### Results for crystals that contain lithium: bulk modulus and band gap

Listed below are the calculated bulk modulus and band gap of 8 crystals that contain lithium. All values come from PBEsol calculations carried out in SIESTA 5.4.2.

```
crystal              bulk modulus (GPa)  band gap (eV)
Li2InPb (Heusler)                 38.44          0.000
LiYO2 (I4_1/amd)                 102.54          4.417
SrLiN (P4_2/mmc)                  59.19          0.252
Li3Mg (Fm-3m)                     19.64          0.000
Na2LiTlTe3 (P4/mmm)               27.64          0.000
LiTlGeF6 (F-43m)                  33.81          3.950
LiHO (R3m)                        51.98          4.635
Li2MgBi (P4/mmm)                  33.65          0.000
```

As a general tendency, the band gap is larger where the bulk modulus is higher. An exception is found in Li2InPb and LiTlGeF6: although the bulk modulus of Li2InPb is higher (38.44 GPa against 33.81 GPa), its band gap is smaller than that of LiTlGeF6 (0.000 eV against 3.950 eV).